Point defects in crystals that contain strontium and their maximum gap near the Fermi level, change in volume per atom and distance to the site's neighbours

Here we look at 8 point defects in crystals that contain strontium. For each one, PBE calculations in GPAW gave the maximum gap near the Fermi level, change in volume per atom and distance to the site's neighbours shown in the table.

```
crystal       crystal structure                      defect  max. gap near the Fermi level (eV)  change in volume (%)  mean distance to neighbours (Å)
Ba3SrS4                   Pm-3m  La-doped, cell of 32 atoms                                2.12                 -1.00                           3.0286
SrCaF4                   P4/mmm  Lu-doped, cell of 24 atoms                                6.17                  1.29                           2.2950
BaSr2MgGe2O8              P-3m1   P-doped, cell of 28 atoms                                2.18                  4.39                           2.2005
SrAlGaTe4                  I222  Cs-doped, cell of 28 atoms                                0.94                  4.47                           3.7454
SrS                   rock salt  Na-doped, cell of 32 atoms                                2.67                 -0.45                           3.0596
SrI2                       Pnma   S-doped, cell of 24 atoms                                3.32                 -1.01                           3.0086
BaSrTi2O6                  P4mm  Hf-doped, cell of 30 atoms                                1.88                  2.01                           2.0837
SrTiO3         cubic perovskite   K-doped, cell of 35 atoms                                1.89                  0.20                           2.8409
```

Sorting by distance to the site's neighbours does not sort the crystals by change in volume per atom in any clear way, so the two seem unrelated in this table.